Calculated defect formation energy and density of states near the Fermi level of point defects in crystals that contain palladium

This table holds calculated defect formation energy and density of states near the Fermi level of 12 point defects in crystals that contain palladium. Method: PBE, program: unnamed code.

| crystal | crystal structure | defect | defect formation energy (eV) | DOS within 0.4 eV of the Fermi level (states/eV per atom) |
|---|---|---|---|---|
| La2Au5Pd5 | P-3m1 | Au vacancy (8-fold site), cell of 35 atoms | 0.844 | 0.45 |
| NiPd2IrGe2 | P2_1/m | Ir-on-Pd antisite (7-fold site), cell of 24 atoms | 1.157 | 0.47 |
| TiCoPd3Si10 | R3m | Pd-on-Si antisite (site 9 of 10), cell of 45 atoms | −1.217 | 0.39 |
| AuPdSn8 | C222 | H interstitial, cell of 31 atoms | 0.712 | 0.41 |
| NiPdSi2 | P2_1/m | Pd interstitial, cell of 33 atoms | 0.276 | 0.31 |
| Zn2Cd4PdPt | Pmm2 | Zn vacancy (next to 8 Cd, 2 Pd and 2 Zn), cell of 31 atoms | 0.097 | 0.35 |
| TiPdGe | P-62m | Ge vacancy (next to 3 Pd and 6 Ti), cell of 26 atoms | 2.922 | 0.71 |
| LaPd2Ge2 | I4/mmm | La-on-Pd antisite, cell of 25 atoms | 1.517 | 0.48 |
| Pd3PtSiGe3 | Pm | Si vacancy, cell of 31 atoms | 1.160 | 0.29 |
| Ni2PdPt | Pmmm | Pt vacancy, cell of 31 atoms | 1.723 | 1.48 |
| NiPdSi | P-62m | Pd-on-Ni antisite, cell of 27 atoms | −0.004 | 0.25 |
| HfPdBi | I4mm | Bi-on-Hf antisite, cell of 27 atoms | 1.059 | 0.59 |

Where the defect formation energy is higher, the density of states near the Fermi level is usually higher too. Compare the Si vacancy in Pd3PtSiGe3 and the H interstitial in AuPdSn8: the defect formation energy is higher for the Si vacancy in Pd3PtSiGe3 (1.160 eV, against 0.712 eV), but the density of states near the Fermi level is lower (0.29 states/eV per atom, against 0.41 states/eV per atom). Mean density of states near the Fermi level: 0.31 states/eV per atom for the 4 crystals that contain silicon, 0.62 states/eV per atom for the rest. The highest density of states near the Fermi level belongs to the Pt vacancy in Ni2PdPt (1.48 states/eV per atom), the lowest to the Pd-on-Ni antisite in NiPdSi (0.25 states/eV per atom). Defect energies are for neutral defects, with atoms exchanged with the pure elements.